**Table: work function, surface energy, maximum atomic spin moment and density of states near the Fermi level for films with (110) faces that contain cobalt**

For this entry we calculated the work function, surface energy, maximum atomic spin moment and density of states near the Fermi level of 12 films with (110) faces that contain cobalt, using PBEsol as implemented in VASP 6.6.1.

\begin{tabular}{lrrrrrr}
\hline
crystal & crystal structure & film & work function (eV) & surface energy (J/m²) & max. spin moment of an atom (μB) & DOS within 0.2 eV of the Fermi level (states/eV per atom) \\
\hline
FeCo(110) & CsCl type & 9.9 Å & 4.95 & 2.6 & 2.820 & 0.67 \\
MnCdCoSi(110) & P4mm & 7.8 Å & 4.52 & 1.7 & 3.085 & 0.68 \\
TiCo(110) & CsCl type & 6.2 Å & 4.23 & 2.0 & 0.164 & 0.77 \\
Fe2CoNiB2(110) & Fmm2 & 7.1 Å & 4.62 & 2.8 & 2.686 & 0.84 \\
FeCoNi2B2(110) & Fmm2 & 7.2 Å & 4.71 & 2.9 & 2.546 & 0.90 \\
MnAl2Co(110) & P4/mmm & 4.0 Å & 4.70 & 2.3 & 2.838 & 0.93 \\
AlFe3Co2(110) & P4/mmm & 7.9 Å & 4.85 & 2.4 & 2.865 & 0.96 \\
Fe2CoAu(110) & Pmmm & 8.5 Å & 5.01 & 1.9 & 2.738 & 0.97 \\
Fe2CoNi2(110) & I4mm & 5.2 Å & 4.80 & 2.7 & 2.935 & 1.10 \\
MnCo3(110) & P4/mmm & 7.9 Å & 4.90 & 2.5 & 3.531 & 1.20 \\
Co2Pd(110) & I4/mmm & 3.7 Å & 4.89 & 2.3 & 1.928 & 1.29 \\
CoNi(110) & P4/mmm & 5.2 Å & 4.96 & 2.8 & 1.872 & 1.60 \\
\hline
\end{tabular}

Of all the entries, MnCo3(110) has the largest maximum atomic spin moment, at 3.531 μB, and TiCo(110) has the smallest, at 0.164 μB. Do not look for a trend between the surface energy and the maximum atomic spin moment here, because the table does not show one. For the 3 entries that contain manganese, the mean maximum atomic spin moment comes to 3.151 μB. For all other entries it is 2.284 μB.